**Substitution energy, change in volume per atom, density of states near the Fermi level and distance to the site's neighbours across a set of tin-doped crystals that contain germanium**

The table summarizes HSE06 results from the unnamed code for the substitution energy, change in volume per atom, density of states near the Fermi level and distance to the site's neighbours of 6 tin-doped crystals that contain germanium.

| crystal | crystal structure | defect | substitution energy (eV) | change in volume (%) | DOS within 0.4 eV of the Fermi level (states/eV per atom) | mean distance to neighbours (Å) |
|---|---|---|---|---|---|---|
| Si4GeC2 | R3m | Sn-doped, cell of 42 atoms | 1.9 | 1.1 | 0.15 | 2.45 |
| BaMg2Ge2 | I4/mmm | Sn-doped, cell of 25 atoms | 0.9 | 1.1 | 0.31 | 2.84 |
| Zr5Ge3 | P6_3/mcm | Sn-doped, cell of 32 atoms | 0.9 | 1.2 | 0.39 | 3.01 |
| IrGe4 | P3_121 | Sn-doped, cell of 30 atoms | 0.2 | 1.5 | 0.17 | 2.68 |
| V3Ge | Pm-3n | Sn-doped, cell of 32 atoms | 1.2 | 1.5 | 0.80 | 2.74 |
| NiPdGe | P4/nmm | Sn-doped, cell of 24 atoms | 0.6 | 2.2 | 0.15 | 2.60 |

Looking down the table, the crystals with a higher density of states near the Fermi level mostly show a larger distance to the site's neighbours as well. Not every crystal follows this pattern. Compare Sn-doped V3Ge and Sn-doped BaMg2Ge2, whose density of states near the Fermi level values are 0.80 states/eV per atom and 0.31 states/eV per atom, respectively. Although the density of states near the Fermi level of Sn-doped V3Ge is higher, its distance to the site's neighbours (2.74 Å) is smaller than that of Sn-doped BaMg2Ge2 (2.84 Å). Each defect is treated as neutral, and its energy is for atoms exchanged with the pure elements.